Using VASP at the r2SCAN level, we obtained the substitution energy and density of states near the Fermi level of 14 point defects in crystals that contain tantalum, as listed below.

| crystal | crystal structure | defect | substitution energy (eV) | DOS within 0.4 eV of the Fermi level (states/eV per atom) |
|---|---|---|---|---|
| Hf2Ta3NbC6 | Pm | O-doped, cell of 24 atoms | -3.2 | 0.24 |
| Ta2CN | Cmc2_1 | O-doped, cell of 32 atoms | -1.9 | 0.47 |
| TaB2 | P6/mmm | Ti-doped, cell of 24 atoms | -1.7 | 0.29 |
| Ta3SiGe5 | C2 | Nb-doped, cell of 27 atoms | -0.4 | 0.30 |
| TaNbGa6 | P4/mmm | Zn-doped, cell of 32 atoms | -0.1 | 0.17 |
| TiTa2MoC2 | P3m1 | Nb-doped, cell of 24 atoms | 0.1 | 0.42 |
| TiTaWN3 | P3m1 | C-doped, cell of 24 atoms | 0.6 | 0.29 |
| TiTaSi4 | Amm2 | Mo-doped, cell of 30 atoms | 1.4 | 0.38 |
| HfTaNbC3 | I4mm | Mo-doped, cell of 30 atoms | 1.6 | 0.29 |
| TaNbC2 | R-3m | P-doped, cell of 28 atoms | 1.6 | 0.33 |
| TaNb2Ru2W | P4mm | Bi-doped, cell of 24 atoms | 2.9 | 0.80 |
| Ta4N5 | I4/m | P-doped, cell of 36 atoms | 3.5 | 0.21 |
| TaWN2 | Pmm2 | As-doped, cell of 24 atoms | 5.0 | 0.36 |
| BaSrTa2O6 | P4/mmm | Cl-doped, cell of 40 atoms | 5.4 | 0.25 |

Bi-doped TaNb2Ru2W shows the highest density of states near the Fermi level in the set, 0.80 states/eV per atom, and Zn-doped TaNbGa6 the lowest, 0.17 states/eV per atom. In the present data, substitution energy and density of states near the Fermi level vary largely independently of each other. For the 3 entries that contain tungsten, the mean density of states near the Fermi level is 0.48 states/eV per atom, against 0.30 states/eV per atom for the others. All defects considered are neutral. Their energies are given for atoms exchanged with the pure elements.